With rSCAN in VASP, the minimum direct gap and volume per atom were calculated for 6 crystals of space group P-3m1 that contain carbon. The table collects the results. Of the listed quantities, only the mean atomic mass is not a calculated result, since the formula fixes it.

| crystal | minimum direct gap (eV) | mean atomic mass (u) | volume per atom (Å³) |
|---|---|---|---|
| Rb2PdC2 | 1.69 | 60.3 | 26.45 |
| K2PdC2 | 1.56 | 41.7 | 23.81 |
| MgAl2C2 | 3.39 | 20.5 | 11.29 |
| MgB2C2 | 3.46 | 14.0 | 7.32 |
| Cs2PdC2 | 1.89 | 79.3 | 29.53 |
| Na2PdC2 | 1.06 | 35.3 | 17.81 |

At the top end of the volume per atom range stands Cs2PdC2 with 29.53 Å³. The bottom end is MgB2C2 with 7.32 Å³. Sorted by mean atomic mass, the crystals stand in exactly the same order as when sorted by volume per atom, without exception.